Crystals of space group P3m1: calculated maximum zone-centre phonon frequency without LO shift and formation energy

In this example we consider 10 crystals of space group P3m1. For each of them the maximum zone-centre phonon frequency without LO shift and formation energy were calculated at the PET-OMAD-S level using UPET, and the results are collected in the following table.

| crystal | max. phonon at Γ, no LO shift (cm⁻¹) | formation energy (eV/atom) |
|---|---|---|
| Ti2VCN2 | 671 | −1.449 |
| Ti3V3Al2C4 | 671 | −0.732 |
| NbVB | 634 | −0.222 |
| AlGa5In2P8 | 433 | −0.343 |
| Al6Cu3Ir | 376 | −0.382 |
| SiGe3Sn2 | 336 | 0.080 |
| Zn3Cd3TeS5 | 330 | −0.628 |
| Zn3SeS2 | 329 | −0.767 |
| CaMgTe2 | 238 | −1.061 |
| HgPbTeSe | 144 | −0.148 |

Of the crystals in the table, SiGe3Sn2 has the highest formation energy, 0.080 eV/atom, and Ti2VCN2 has the lowest, −1.449 eV/atom. If we compare maximum zone-centre phonon frequency without LO shift and formation energy, no consistent pattern emerges in this set. Although SiGe3Sn2 and Zn3Cd3TeS5 have almost equal maximum zone-centre phonon frequency without LO shift, 336 cm⁻¹ and 330 cm⁻¹, their values of formation energy are clearly different, 0.080 eV/atom and −0.628 eV/atom.